Table: band gap, density and volume per atom of crystals that contain selenium

This entry records the band gap, density and volume per atom of 12 crystals that contain selenium. The values came from PBE calculations run in VASP. PBE usually underestimates band gaps compared with measurement.

```
crystal      structure  band gap (eV)  density (g/cm³)  volume per atom (Å³)
Zr2HfSe6          Immm           0.00             6.52                23.626
Pt3As2Se2        I2_13           0.00            10.74                19.725
Pd4Se3S5            R3           0.00             6.08                18.717
Cd2TeSe          P-6m2           0.00             6.74                26.560
Cd4TeSeS2         P3m1           0.00             5.08                29.420
Mg2Hg3Te4Se        R3m           0.00             5.96                34.556
V4AlSe8          F-43m           0.00             5.35                20.591
Mo6PbSe4S4         P-1           0.00             6.60                20.585
Sb2Se8I           I422           0.00             4.99                30.338
TaVSe5          Pmn2_1           0.50             4.26                34.899
Zn5TeSe2S2       I-4m2           1.01             4.83                23.270
Mg5Cd5Se8S2         Cm           1.24             4.16                27.521
```

A larger band gap tended to go with a lower density in this table. Zn5TeSe2S2 and TaVSe5 were one exception. Although Zn5TeSe2S2 had the larger band gap (1.01 eV, against 0.50 eV for TaVSe5), its density of 4.83 g/cm³ was higher than the 4.26 g/cm³ of TaVSe5. The density ranged from 4.16 g/cm³ for Mg5Cd5Se8S2 up to 10.74 g/cm³ for Pt3As2Se2.